A look at the density and band gap of crystals with the zinc-blende structure that contain tellurium

The table below lists the density and band gap of 8 crystals with the zinc-blende structure that contain tellurium. I calculated all values with PBE in VASP.

```
crystal  density (g/cm³)  band gap (eV)
SrTe                3.42           2.77
BaTe                3.63           2.58
TiTe                4.77           0.00
BeTe                4.98           2.02
PbTe                5.64           0.77
BiTe                5.91           0.00
HgTe                7.40           0.00
WTe                 9.10           0.00
```

I see a general tendency for the density to be lower when the band gap is larger. It is a tendency, not a law. PbTe and TiTe break the pattern. With 0.77 eV, PbTe has the larger band gap (against 0.00 eV for TiTe), while its density of 5.64 g/cm³ is higher than the 4.77 g/cm³ of TiTe. If I sort the table by density, WTe comes out on top at 9.10 g/cm³ and SrTe at the bottom at 3.42 g/cm³.